### Volume per atom and density of crystals that contain arsenic

Here are the calculated volume per atom and density of 18 crystals that contain arsenic. Method: MACE-MPA-0, run in MACE.

| crystal | volume per atom (Å³) | density (g/cm³) |
|---|---|---|
| Al4AsP3 (Cm) | 21.3 | 2.7 |
| Ca3AsN (Pnma) | 21.6 | 3.2 |
| Al2AsN (P3m1) | 16.0 | 3.7 |
| Al5BAs6 (P3m1) | 22.1 | 3.7 |
| Al3InAs3P (Cm) | 24.0 | 3.9 |
| Si2As3PO14 (P1) | 10.9 | 4.1 |
| Ga3AsP2 (C222_1) | 21.7 | 4.4 |
| Li4Mn4As3P (Amm2) | 14.6 | 4.8 |
| In7As2P5 (R3m) | 27.5 | 4.8 |
| GaInAsP (I-4m2) | 25.2 | 4.8 |
| Ga3In2As3P2 (Cm) | 24.8 | 4.9 |
| AlGa7As6N2 (R3m) | 20.4 | 5.1 |
| Ga5BAs6 (P31m) | 22.0 | 5.1 |
| GaInSbAs (Cm) | 29.7 | 5.3 |
| InAs (Pa-3) | 27.2 | 5.8 |
| CaCoAgAs2 (I-4m2) | 19.2 | 6.2 |
| In6Sb3As2P (Cm) | 26.9 | 6.4 |
| V2MnCoAs2 (R3m) | 14.4 | 7.0 |

- The highest density is found for V2MnCoAs2 (7.0 g/cm³), the lowest density for Al4AsP3 (2.7 g/cm³).
- The density and the volume per atom show no clear relation in this table.
- Density is the mean atomic mass divided by the volume per atom. With mass in u and volume in Å³, multiply by 1.6605 to get g/cm³.
- The 5 crystals that contain aluminium have a mean density of 3.8 g/cm³. For the others, the mean is 5.1 g/cm³.

Some of these crystals exist only on paper. The calculations do not show whether they can all be made.